### Point defects in crystals that contain boron: distance to the site's neighbours, density of states near the Fermi level and change in volume per atom

For 8 point defects in crystals that contain boron, r2SCAN+SOC calculations in the unnamed code yield the distance to the site's neighbours, density of states near the Fermi level and change in volume per atom shown in the table.

| crystal | crystal structure | defect | mean distance to neighbours (Å) | DOS within 0.4 eV of the Fermi level (states/eV per atom) | change in volume (%) |
|---|---|---|---|---|---|
| HfB2 | P6/mmm | Zr-doped, cell of 24 atoms | 2.523 | 0.09 | 0.5 |
| YB4 | P4/mbm | Ga-doped, cell of 40 atoms | 1.967 | 0.12 | 4.1 |
| ZrB2 | P6/mmm | V-doped, cell of 24 atoms | 2.484 | 0.17 | −2.7 |
| ReB2 | P6_3/mmc | Fe-doped, cell of 24 atoms | 2.204 | 0.22 | −1.8 |
| Ta5B6 | Cmmm | 8.33% N | 2.083 | 0.26 | 1.3 |
| Mo5B6 | Cmmm | 10% V | 2.315 | 0.37 | −1.1 |
| VB2 | P6/mmm | Ta-doped, cell of 24 atoms | 2.342 | 0.38 | 2.6 |
| W2B | I4/mcm | Ga-doped, cell of 24 atoms | 2.480 | 0.50 | 3.0 |

Ga-doped W2B tops the table in density of states near the Fermi level with 0.50 states/eV per atom. Zr-doped HfB2 sits at the bottom with 0.09 states/eV per atom. The table shows no clear relation between the density of states near the Fermi level and the change in volume per atom.